### Computed formation energy, volume per atom and density of crystals of space group P3m1

Calculations with PBEsol in the unnamed plane-wave code supplied the formation energy, volume per atom and density shown here for 9 crystals of space group P3m1. The mean atomic mass needs no calculation beyond the formula itself.

\begin{tabular}{lrrrr}
\hline
crystal & mean atomic mass (u) & formation energy (eV/atom) & volume per atom (Å³) & density (g/cm³) \\
\hline
BeCdHgSe3 & 93.2 & -0.417 & 24.36 & 6.35 \\
Li2BrCl & 32.3 & -1.760 & 22.27 & 2.41 \\
Ga3InAs4 & 78.0 & -0.249 & 24.03 & 5.39 \\
Zn3TeS2 & 64.6 & -0.617 & 21.96 & 4.89 \\
HfSi3O8 & 32.6 & -2.891 & 19.79 & 2.73 \\
Ti2CuAg & 66.8 & 0.075 & 15.53 & 7.14 \\
VMoSiC & 46.7 & -0.251 & 11.68 & 6.65 \\
TiAl2Pt & 74.2 & -0.431 & 15.51 & 7.95 \\
MgHg3S4 & 94.3 & -0.499 & 24.66 & 6.35 \\
\hline
\end{tabular}

Among all entries, TiAl2Pt shows the highest density (7.95 g/cm³) and Li2BrCl the lowest (2.41 g/cm³). Crystals with a higher formation energy mostly have a higher density as well, though not without exceptions. Consider Ga3InAs4 and TiAl2Pt. Although the formation energy of Ga3InAs4 is higher (-0.249 eV/atom against -0.431 eV/atom), its density is lower: 5.39 g/cm³ against 7.95 g/cm³.